Calculations with PBEsol in VASP supplied the ionisation energy, minimum direct gap and electron affinity for the 12 films that contain magnesium listed here.

| crystal | crystal structure | film | ionisation energy (eV) | minimum direct gap (eV) | electron affinity (eV) |
|---|---|---|---|---|---|
| Na2Mg2SbAs(110) | Pmma | 6.7 Å | 4.28 | 0.67 | 3.646 |
| Mg2ZnHg2Te5(010) | Cm | 4.5 Å | 5.44 | 1.93 | 3.510 |
| MgZn2CdS4(11-20) | P3m1 | 3.9 Å | 6.31 | 2.91 | 3.395 |
| CaMgTe2(11-20) | P3m1 | 4.7 Å | 5.52 | 2.72 | 2.981 |
| MgSe(110) | zinc blende | 12.6 Å | 6.31 | 2.70 | 3.613 |
| Mg4TeSe3(010) | Cm | 4.3 Å | 6.20 | 2.98 | 3.252 |
| MgF2(001) | Pa-3 | 9.9 Å | 8.26 | 5.57 | 2.683 |
| Mg4ZnO5(110) | C2/m | 11.3 Å | 5.09 | 1.86 | 3.256 |
| Mg2Zn3CdO6(10-10) | P31m | 14.9 Å | 5.74 | 1.42 | 4.316 |
| MgS(10-10) | wurtzite | 3.5 Å | 6.40 | 3.71 | 2.813 |
| MgZn2Te2Se(100) | Imm2 | 6.4 Å | 5.35 | 1.93 | 3.646 |
| Mg2Zn2SeS3(11-20) | P3m1 | 9.8 Å | 5.95 | 2.50 | 3.448 |

A larger minimum direct gap usually goes along with a smaller electron affinity, although the pattern is not strict. One departure from the rule concerns MgSe(110) and Mg4ZnO5(110). Although MgSe(110) has the larger minimum direct gap (2.70 eV, compared with 1.86 eV), its electron affinity of 3.613 eV is larger than the 3.256 eV of Mg4ZnO5(110). The largest electron affinity in the table belongs to Mg2Zn3CdO6(10-10) (4.316 eV), the smallest to MgF2(001) (2.683 eV).